**Data on formation energy, density, volume per atom and density of states near the Fermi level for crystals that contain platinum**

The table lists the formation energy, density, volume per atom and density of states near the Fermi level of 10 crystals that contain platinum, calculated with PBEsol in VASP.

| crystal | structure | formation energy (eV/atom) | density (g/cm³) | volume per atom (Å³) | DOS within 0.2 eV of the Fermi level (states/eV per atom) |
|---|---|---|---|---|---|
| PtTe | wurtzite | -0.0305 | 10.37 | 25.8 | 0.78 |
| ThPt2Si2 | I4/mmm | -1.0805 | 12.79 | 17.6 | 0.50 |
| Zr3PtSi4 | Pm | -0.7768 | 7.13 | 16.9 | 0.50 |
| ZrPt2Si2 | I4/mmm | -0.8917 | 11.30 | 15.8 | 0.67 |
| CuPtMo6 | Pm-3 | -0.0033 | 11.68 | 14.8 | 0.84 |
| PtSi | P2_13 | -0.5352 | 12.60 | 14.7 | 0.22 |
| TiNiPt2Si4 | Pm | -0.6060 | 8.81 | 14.4 | 0.58 |
| NiPtMo2 | Pmmm | -0.1696 | 13.31 | 13.9 | 0.81 |
| PtRu7 | Fmm2 | 0.0117 | 13.88 | 13.5 | 0.85 |
| FePtB | Ima2 | -0.1453 | 13.73 | 10.6 | 0.74 |

In most cases, the density of states near the Fermi level is higher where the formation energy is higher. Compared with ZrPt2Si2, PtSi has a higher formation energy, -0.5352 eV/atom against -0.8917 eV/atom, and nevertheless a lower density of states near the Fermi level, 0.22 states/eV per atom against 0.67 states/eV per atom.

The 5 crystals that contain silicon have a mean density of states near the Fermi level of 0.49 states/eV per atom, the others one of 0.80 states/eV per atom. At the extremes of density of states near the Fermi level lie PtRu7, with 0.85 states/eV per atom, and PtSi, with 0.22 states/eV per atom.